For 6 sheets that contain tungsten I computed the electron affinity, minimum direct gap and ionisation energy with r2SCAN+rVV10. The calculations were carried out in VASP, and the table summarizes the results. Before these calculations, I had relaxed all structures with PBE+D3(BJ).

```
crystal                  form  electron affinity (eV)  minimum direct gap (eV)  ionisation energy (eV)
WMoSe4               4 layers                   4.111                    1.295                    5.11
WS2                  2 layers                   3.976                    1.975                    5.46
WSe2     parallel, Se over Se                   3.725                    1.777                    5.29
WMoS4            single layer                   4.100                    1.925                    6.03
W2TeSe3              2 layers                   3.502                    1.403                    4.64
WMoO4            single layer                   5.644                    1.898                    6.90
```

The electron affinity ranges from 3.502 eV for W2TeSe3 to 5.644 eV for WMoO4. On the whole, the ionisation energy rises with the electron affinity: where the electron affinity is larger, the ionisation energy is mostly higher too. This does not hold for WMoSe4 and WS2. Although WMoSe4 has the larger electron affinity (4.111 eV against 3.976 eV), its ionisation energy (5.11 eV) is lower than that of WS2 (5.46 eV). The 3 crystals that contain molybdenum have a mean electron affinity of 4.618 eV, compared with 3.734 eV for the remaining ones.